## Density, band gap and mean nearest-neighbour distance of crystals of space group I-4

The following table gives the density, band gap and mean nearest-neighbour distance of 14 crystals of space group I-4, as calculated with PBE in GPAW. Unlike the other columns, the mean atomic mass was derived from the formula of each crystal rather than calculated.

| crystal | density (g/cm³) | band gap (eV) | mean atomic mass (u) | mean nearest-neighbour distance (Å) |
|---|---|---|---|---|
| MgAg2SnS4 | 4.1 | 0.7 | 60.87 | 2.48 |
| In2CuAgSe4 | 5.5 | 0.0 | 89.62 | 2.53 |
| MgSi2GeP4 | 2.7 | 0.0 | 34.63 | 2.34 |
| K2CdSiSe4 | 3.6 | 2.0 | 66.82 | 2.62 |
| Zr2SiPbO8 | 6.7 | 2.0 | 45.48 | 1.91 |
| MgSi2GeN4 | 3.7 | 0.0 | 26.14 | 1.89 |
| MnCu2SnS4 | 4.3 | 0.0 | 53.62 | 2.35 |
| ZrHfV4H8 | 6.9 | 0.0 | 34.40 | 1.84 |
| AlGaCu2Se4 | 5.0 | 0.4 | 67.46 | 2.44 |
| InTlCu2S4 | 5.3 | 0.0 | 71.82 | 2.39 |
| AlGa4As5 | 4.7 | 0.5 | 68.05 | 2.49 |
| Mg2SiGeN4 | 3.7 | 3.2 | 25.67 | 1.87 |
| AlGaCdTe4 | 5.1 | 1.5 | 102.79 | 2.69 |
| BaCoSnTe4 | 5.4 | 0.0 | 117.91 | 2.78 |

In most cases, a higher mean atomic mass was accompanied by a larger mean nearest-neighbour distance. This did not hold for InTlCu2S4 and K2CdSiSe4. The mean atomic mass of InTlCu2S4, 71.82 u, exceeded that of K2CdSiSe4, 66.82 u, but the mean nearest-neighbour distance of InTlCu2S4 was smaller, at 2.39 Å against 2.62 Å. A similar mean atomic mass did not imply a similar mean nearest-neighbour distance: MgSi2GeP4 and ZrHfV4H8, with 34.63 u and 34.40 u, had a mean nearest-neighbour distance of 2.34 Å and 1.84 Å respectively.